## Table of bulk modulus and mean nearest-neighbour distance for crystals of space group Cm

Below are the bulk modulus and mean nearest-neighbour distance for 9 crystals of space group Cm. I obtained every value from PET-OMat-S calculations run in UPET 0.3.1.

| crystal | bulk modulus (GPa) | mean nearest-neighbour distance (Å) |
|---|---|---|
| Mg3Al3Cd | 47.3 | 2.95 |
| In2CdSnAs3P | 49.7 | 2.61 |
| TaNbBi2 | 109.8 | 2.88 |
| Al2Ni3Sb2 | 113.6 | 2.50 |
| YGaIn2N4 | 119.1 | 2.09 |
| FeCoNiPt | 155.5 | 2.54 |
| TaVAl2O8 | 167.0 | 1.82 |
| VW3Si7Ge | 196.4 | 2.60 |
| Nb3Si3C5 | 210.1 | 1.94 |

Nb3Si3C5 comes out with the highest bulk modulus in the table, 210.1 GPa, while the lowest bulk modulus, 47.3 GPa, belongs to Mg3Al3Cd. On the whole, a lower bulk modulus is mostly found in the crystals whose mean nearest-neighbour distance is larger. The trend fails for VW3Si7Ge and YGaIn2N4. VW3Si7Ge leads in mean nearest-neighbour distance, 2.60 Å to 2.09 Å, and yet its bulk modulus of 196.4 GPa is higher than the 119.1 GPa of YGaIn2N4. The mean nearest-neighbour distance of In2CdSnAs3P, 2.61 Å, is close to that of VW3Si7Ge, 2.60 Å. The bulk modulus is not, since I get 49.7 GPa and 196.4 GPa.